For 9 crystals of four elements, the formation energies shown below come from calculations with rev-vdW-DF2, run in VASP 6.6.1. Of all the numbers in the table, only the mean atomic mass is fixed by the formula instead of calculated.

```
crystal,mean atomic mass (u),formation energy (eV/atom)
Zr2Si3GeC4 (R3m),38.74,-0.06
CdCuSnO3 (P4mm),57.11,-0.93
ZrSiSnC (P3m1),62.51,0.25
AuBBrN (P3m1),75.42,0.66
Mo4Te6SeS (P3m1),105.04,-0.37
Mo3SnTe6Se2 (Cm),110.84,-0.16
Bi5SbTe4S5 (Cm),122.49,-0.32
HgSnTeSe (R3m),131.47,-0.22
SnBiSbTe4 (C2/m),137.12,-0.22
```

Looking at formation energy alone, AuBBrN leads with 0.66 eV/atom, and CdCuSnO3 trails with -0.93 eV/atom. As for mean atomic mass and formation energy, the table gives no sign that one tracks the other.